I calculated the layer spacing and band gap of 9 sheets that contain gallium with PBE+D3(BJ) in GPAW. The results are in the table.

```
crystal	form	layer spacing (Å)	band gap (eV)
ScGaS3	2 layers	9.0526	0.0
GaInS2	parallel, S over S	8.5929	1.6
YGaSe3	2 layers	9.5904	0.0
Ga4SeS3	2 layers	7.7965	1.8
Ga2TeSe	parallel, Se over a hollow	8.1272	0.9
GaIn2Se4	2 layers	13.2829	0.0
Ga5In3Se8	2 layers	8.1169	1.2
GaTlTeSe	3 layers	8.3122	0.0
Ga2In2TeSe3	2 layers	8.3114	1.0
```

Crystals with a larger layer spacing mostly have a smaller band gap, though not without exceptions. Compare GaInS2 with Ga2TeSe: layer spacing 8.5929 Å against 8.1272 Å, band gap 1.6 eV against 0.9 eV. The layer spacing of GaInS2 is larger, and still its band gap is larger.

For GaTlTeSe and Ga2In2TeSe3, the layer spacing hardly differs (8.3122 Å, 8.3114 Å), while the band gap does (0.0 eV, 1.0 eV). The layer spacing is largest for GaIn2Se4 (13.2829 Å) and smallest for Ga4SeS3 (7.7965 Å).